Computed mean nearest-neighbour distance and surface energy for films that contain niobium

For 7 films that contain niobium, the mean nearest-neighbour distance and surface energy were calculated with PET-OMat-S in UPET and are given below.

| crystal | crystal structure | film | mean nearest-neighbour distance (Å) | surface energy (J/m²) |
|---|---|---|---|---|
| Nb2GeS(010) | Imm2 | 6.9 Å | 2.5209 | 1.933 |
| Nb3Sn(111) | Cu3Au type | 7.2 Å | 2.9028 | 1.568 |
| ZrNb3C2N2(11-20) | P3m1 | 6.1 Å | 2.0930 | 2.542 |
| NbN(110) | I4_1md | 7.1 Å | 2.1583 | 2.551 |
| TiTaNbMo3(010) | Cmm2 | 4.5 Å | 2.6405 | 2.278 |
| YNbN2(11-20) | P6_3/mmc | 7.9 Å | 2.1634 | 2.054 |
| NbAlCo2(110) | P4/mmm | 3.9 Å | 2.4850 | 2.015 |

Surface energy and mean nearest-neighbour distance mostly move in opposite directions in this set. TiTaNbMo3(010) and NbAlCo2(110) do not follow this: TiTaNbMo3(010) has the higher surface energy (2.278 J/m² against 2.015 J/m²), but its mean nearest-neighbour distance is larger (2.6405 Å against 2.4850 Å). The 3 crystals that contain nitrogen have a mean surface energy of 2.382 J/m². For the others, the mean is 1.949 J/m². The highest surface energy belongs to NbN(110) and the lowest surface energy to Nb3Sn(111).